## Films that contain indium, calculated electron affinity and mean nearest-neighbour distance

For 21 films that contain indium, the electron affinity and mean nearest-neighbour distance were calculated with r2SCAN+rVV10. The calculations were run in the unnamed plane-wave code, and the results are collected in the table.

\begin{tabular}{lrrrr}
\hline
crystal & crystal structure & film & electron affinity (eV) & mean nearest-neighbour distance (Å) \\
\hline
YScIn2N4(11-20) & – & 7 Å, Y at the surface & 2.790 & 2.105 \\
YScInN3(110) & I4mm & 9.4 Å & 2.594 & 2.245 \\
LiInSe2(010) & Pna2\_1 & 4.3 Å & 3.735 & 2.484 \\
AlInCu2O4(10-10) & P-3m1 & 13.5 Å & 4.228 & 1.883 \\
YSc2In2N5(010) & Imm2 & 9.2 Å & 2.696 & 2.261 \\
InGaZnO4(11-20) & R3m & 6.7 Å & 4.438 & 1.929 \\
ScIn2Cu3O6(010) & C2/m & 14.8 Å & 3.489 & 1.894 \\
GaInAs2(11-20) & P3m1 & 10.4 Å & 3.975 & 2.498 \\
TaInO4(010) & P2/c & 11.6 Å & 3.616 & 1.946 \\
ZnInAsTe(11-20) & R3m & 4.3 Å & 3.455 & 2.489 \\
In2O3(11-20) & R-3c & 5.5 Å & 5.469 & 2.076 \\
ScInO3(0001) & R-3 & 9.5 Å & 3.113 & 2.056 \\
InCuO2(11-20) & P6\_3/mmc & 5.0 Å & 4.089 & 1.878 \\
AlGaIn3P5(010) & Cm & 4.0 Å & 3.593 & 2.355 \\
In3SbAsP(100) & Imm2 & 8.7 Å & 3.998 & 2.615 \\
ScAl2InO6(010) & P2\_1/c & 7.7 Å & 3.849 & 1.811 \\
AlInO3(10-10) & P6\_3/mmc & 8.5 Å & 3.974 & 1.898 \\
ScInN2(110) & P4/mmm & 4.5 Å & 3.610 & 2.192 \\
InAgS2(100) & Pna2\_1 & 10.5 Å & 4.758 & 2.436 \\
InTlS2(100) & I4/mcm & 11.6 Å & 4.718 & 2.686 \\
In6SbAs2P3(10-10) & P31m & 12.8 Å & 3.987 & 2.569 \\
\hline
\end{tabular}

Of all crystals in the table, YScInN3(110) has the smallest electron affinity (2.594 eV) and In2O3(11-20) the largest (5.469 eV). No clear relation between electron affinity and mean nearest-neighbour distance is seen in this table.

Although the electron affinity is nearly the same for AlInO3(10-10) (3.974 eV) and In6SbAs2P3(10-10) (3.987 eV), their mean nearest-neighbour distance is not: 1.898 Å for AlInO3(10-10), 2.569 Å for In6SbAs2P3(10-10). Among the listed crystals, 3 contain yttrium. Their mean electron affinity is 2.693 eV, against 4.005 eV for the others.